The following table gives calculated values of formation energy, shear modulus and bulk modulus for 6 crystals of space group Imm2 that contain molybdenum. All calculations used PET-MAD-S 1.6 and were run in UPET.

| crystal | formation energy (eV/atom) | shear modulus (GPa) | bulk modulus (GPa) |
|---|---|---|---|
| HfTaW2Mo2 | -0.0870 | 78.10 | 197.93 |
| TiMo3N2 | -0.6644 | 109.70 | 253.52 |
| VMoN2 | -0.9552 | 182.56 | 277.97 |
| ScHfW2Mo2 | -0.0919 | 81.54 | 164.51 |
| Ti2Mo2CN | -0.7379 | 91.05 | 213.34 |
| ZrHfW2Mo2 | -0.1357 | 81.96 | 172.97 |

As a rule, though not without exception, a crystal with a higher formation energy has a lower shear modulus. An exception: TiMo3N2 has a higher formation energy than Ti2Mo2CN (-0.6644 eV/atom and -0.7379 eV/atom), but the shear modulus of TiMo3N2, 109.70 GPa, is higher than that of Ti2Mo2CN, 91.05 GPa. Of all entries, HfTaW2Mo2 has the highest formation energy (-0.0870 eV/atom) and VMoN2 the lowest (-0.9552 eV/atom). The mean formation energy is -0.1049 eV/atom over the 3 crystals that contain tungsten and -0.7858 eV/atom over the rest.